The table below lists the volume per atom, formation energy and density of 10 crystals of space group P6_3/mmc, all calculated with PBEsol in VASP 6.6.1.

| crystal | volume per atom (Å³) | formation energy (eV/atom) | density (g/cm³) |
|---|---|---|---|
| CoCN2 | 8.55 | 0.175 | 4.806 |
| ReB2 | 9.03 | -0.451 | 12.737 |
| HfMo2N3 | 10.35 | -0.919 | 11.027 |
| Ti3AlN2 | 11.68 | -1.523 | 4.706 |
| NbCr2 | 13.50 | -0.019 | 8.074 |
| HfTa3C2 | 14.08 | -0.503 | 14.646 |
| AgGeB | 14.73 | 0.543 | 7.191 |
| Ti3Pb | 17.89 | -0.118 | 8.140 |
| YAlSe3 | 25.13 | -1.235 | 4.663 |
| InTe | 36.17 | -0.169 | 5.565 |

The highest density belongs to HfTa3C2 (14.646 g/cm³), the lowest to YAlSe3 (4.663 g/cm³). There is no clear trend linking volume per atom to density among these crystals. Mean atomic mass in u, divided by volume per atom in Å³, times 1.6605, gives the density in g/cm³. Look at Ti3AlN2 and YAlSe3: density of 4.706 g/cm³ and 4.663 g/cm³, nearly equal, volume per atom of 11.68 Å³ and 25.13 Å³, clearly not.